**Band gap and mean nearest-neighbour distance in a set of crystals that contain iodine**

Here are band gap and mean nearest-neighbour distance for 13 crystals that contain iodine. Every value was calculated with PBEsol, using VASP 6.6.1.

```
crystal      structure  band gap (eV)  mean nearest-neighbour distance (Å)
CsK3I4           Pm-3m           3.66                                 3.61
Cs2TeI6          Fm-3m           1.15                                 3.19
CsRbSnI6      P4_2/mmc           0.00                                 3.13
TlSbI4            Cmmm           0.46                                 3.06
Ca2I3Br           C2/m           3.43                                 2.99
Au2PTe3I2           Pm           0.00                                 2.75
Zn2AsI           P-6m2           0.00                                 2.69
Cs2Ni3P2I2        Fmm2           1.24                                 2.59
TaCu3As2I2          Cm           0.00                                 2.45
NaBi4IO6        P6/mmm           1.90                                 2.35
In2Sn2IBrO6       Fmmm           0.00                                 2.14
Na4IBr3O12          R3           4.13                                 1.85
GaI3O9            P6_3           3.05                                 1.85
```

Comparing mean nearest-neighbour distance with band gap across the table, I don't see a clear pattern.